### Density, lattice parameter a and formation energy of crystals of space group Fm-3m that contain tungsten

Calculated density, lattice parameter a and formation energy of 9 crystals of space group Fm-3m that contain tungsten. Method LDA, program GPAW 26.7.0. Mean atomic mass comes from the formula alone.

| crystal | density (g/cm³) | mean atomic mass (u) | a (Å) | formation energy (eV/atom) |
|---|---|---|---|---|
| Ba2ZnWO6 | 8.0 | 61.99 | 8.0017 | -2.8187 |
| K2WCl6 | 3.8 | 52.75 | 9.3647 | -1.5550 |
| TaCo6W | 13.4 | 89.80 | 7.0800 | -0.2570 |
| TaW3 | 19.4 | 183.12 | 6.3110 | -0.0958 |
| W3Mo | 17.6 | 161.87 | 6.2512 | -0.0089 |
| AlW3 | 16.0 | 144.63 | 6.2161 | 0.1529 |
| CoW3 | 17.9 | 152.61 | 6.0930 | 0.2347 |
| NiW3 | 17.9 | 152.55 | 6.1006 | 0.2540 |
| AgW3 | 17.6 | 164.85 | 6.2903 | 0.6524 |

Lattice parameter a is largest for K2WCl6 (9.3647 Å) and smallest for CoW3 (6.0930 Å). Where lattice parameter a is larger, formation energy is mostly lower. AgW3 and AlW3 go against this. AgW3 has the larger lattice parameter a (6.2903 Å against 6.2161 Å) but a higher formation energy (0.6524 eV/atom against 0.1529 eV/atom).